Listed here are 8 films that contain cobalt together with their net spin moment per atom and density of states near the Fermi level, each calculated with LDA in the unnamed code.

\begin{tabular}{lrrrr}
\hline
crystal & crystal structure & film & net moment per atom (μB) & DOS within 0.2 eV of the Fermi level (states/eV per atom) \\
\hline
Fe3CoNiPt(11-20) & P3m1 & 7.9 Å & 1.8 & 1.0 \\
FeCo2Pt(010) & C2/m & 3.9 Å & 1.7 & 1.3 \\
FeCo2Pt3(11-20) & – & 8 Å, Fe at the surface & 1.3 & 1.2 \\
Fe3CoB2(110) & Fmm2 & 3.5 Å & 1.2 & 1.0 \\
CoPt(11-20) & R-3m & 5.3 Å & 1.1 & 1.3 \\
Co2Ni2Pd(110) & I4mm & 5.3 Å & 1.1 & 1.4 \\
Co2NiPt3(11-20) & – & 8 Å, Ni at the surface & 0.9 & 1.4 \\
Co2Pt3Ir(11-20) & – & 8 Å, Ir at the surface & 0.8 & 1.5 \\
\hline
\end{tabular}

Crystals with a higher density of states near the Fermi level tend to have a smaller net spin moment per atom. FeCo2Pt(010) and Fe3CoB2(110) run against this tendency. FeCo2Pt(010) has the higher density of states near the Fermi level of the two (1.3 states/eV per atom against 1.0 states/eV per atom), yet its net spin moment per atom is larger (1.7 μB against 1.2 μB). The largest net spin moment per atom in the table belongs to Fe3CoNiPt(11-20), at 1.8 μB. The smallest belongs to Co2Pt3Ir(11-20), at 0.8 μB. For the 4 entries that contain iron, the net spin moment per atom averages 1.5 μB. The remaining entries average 1.0 μB.